# Effective hole mass, effective electron mass, band gap and formation energy for crystals that contain aluminium

For 7 crystals that contain aluminium I ran PBE calculations in SIESTA. The table gives the resulting effective hole mass, effective electron mass, band gap and formation energy.

<table>
<tr><th>crystal</th><th>hole mass (mₑ)</th><th>electron mass (mₑ)</th><th>band gap (eV)</th><th>formation energy (eV/atom)</th></tr>
<tr><td>YAl2Ga2InN6 (Cm)</td><td>1.31</td><td>0.18</td><td>1.488</td><td>-0.8561</td></tr>
<tr><td>ZrAl2PbO6 (I-42m)</td><td>0.81</td><td>0.96</td><td>2.052</td><td>-2.5940</td></tr>
<tr><td>ZnAl2S4 (spinel)</td><td>0.64</td><td>0.41</td><td>2.487</td><td>-1.0768</td></tr>
<tr><td>Al2In3P5 (Imm2)</td><td>0.41</td><td>0.12</td><td>1.326</td><td>-0.3824</td></tr>
<tr><td>Al2In3As2P3 (Cm)</td><td>0.40</td><td>0.08</td><td>0.896</td><td>-0.3584</td></tr>
<tr><td>Al4As3P (Amm2)</td><td>0.25</td><td>0.31</td><td>1.389</td><td>-0.5303</td></tr>
<tr><td>Al2In3P5 (R3m)</td><td>0.24</td><td>0.11</td><td>1.187</td><td>-0.3630</td></tr>
</table>

The effective electron mass is largest for ZrAl2PbO6, with 0.96 mₑ, and smallest for Al2In3As2P3, with 0.08 mₑ. Crystals with a higher formation energy mostly have a smaller effective electron mass. Compare Al4As3P and YAl2Ga2InN6. The formation energy of Al4As3P is higher (-0.5303 eV/atom against -0.8561 eV/atom), but its effective electron mass, 0.31 mₑ, is larger than that of YAl2Ga2InN6, 0.18 mₑ.